The following values of the ionisation energy, minimum direct gap, electron affinity and surface energy refer to 11 films with (11-20) faces that contain sulfur and were obtained from PBEsol calculations performed with VASP.

| crystal | crystal structure | film | ionisation energy (eV) | minimum direct gap (eV) | electron affinity (eV) | surface energy (J/m²) |
|---|---|---|---|---|---|---|
| MgZn2HgS4(11-20) | P3m1 | 7.8 Å | 6.102 | 1.992 | 4.120 | 0.39 |
| Ge4SnTe4S(11-20) | R3m | 8.4 Å | 4.699 | 0.704 | 4.069 | 0.32 |
| AgBiS2(11-20) | R-3m | 8.0 Å | 4.718 | 0.825 | 3.942 | 0.49 |
| ZnIn4P4S(11-20) | R3m | 4.1 Å | 5.407 | 1.792 | 3.735 | 0.51 |
| MgPbSeS(11-20) | R3m | 6.0 Å | 4.542 | 0.885 | 3.657 | 0.62 |
| Sc2SeSO(11-20) | P6_3mc | 5.3 Å | 5.111 | 1.513 | 3.598 | 0.90 |
| GaCuS2(11-20) | P3m1 | 3.7 Å | 5.529 | 2.034 | 3.510 | 0.30 |
| HgPbS2(11-20) | R3m | 4.1 Å | 5.236 | 1.963 | 3.432 | 0.17 |
| MgZn3S4(11-20) | P3m1 | 5.7 Å | 6.195 | 2.886 | 3.309 | 0.52 |
| ZnBeS2(11-20) | R3m | 3.6 Å | 6.520 | 3.749 | 2.771 | 0.42 |
| NaYSO(11-20) | P3m1 | 4.2 Å | 4.902 | 2.918 | 2.201 | 0.47 |

No consistent relation between the surface energy and the ionisation energy can be seen in these data. The highest surface energy in the table belongs to Sc2SeSO(11-20) (0.90 J/m²), the lowest to HgPbS2(11-20) (0.17 J/m²).